## Minimum direct gaps for a set of crystals of space group C2/m

The minimum direct gaps given here for 14 crystals of space group C2/m came from LDA calculations run in CP2K 2026.2. Before these calculations, all structures were relaxed with PBE+D3(BJ). Mean atomic masses were taken from the formulas, not from the calculations.

```
crystal	mean atomic mass (u)	minimum direct gap (eV)
CdPTe3	105	0.4
ZrSn2S6	58	0.5
NiPS3	37	0.5
As2Se3	77	0.6
Zr2Cd2P3Cl3	61	0.7
SiSn3S8	53	1.1
InS	73	1.3
MoSeS	69	1.3
Mo2SeS3	61	1.4
AlB3N4	14	2.3
AgSO3F	34	2.3
MgCdI4	107	2.4
CaMg2I6	94	3.3
YCl3	49	4.4
```

Across these crystals, the mean atomic mass and the minimum direct gap varied without any clear relation to each other. YCl3 came out with the largest minimum direct gap (4.4 eV), while CdPTe3 had the smallest (0.4 eV).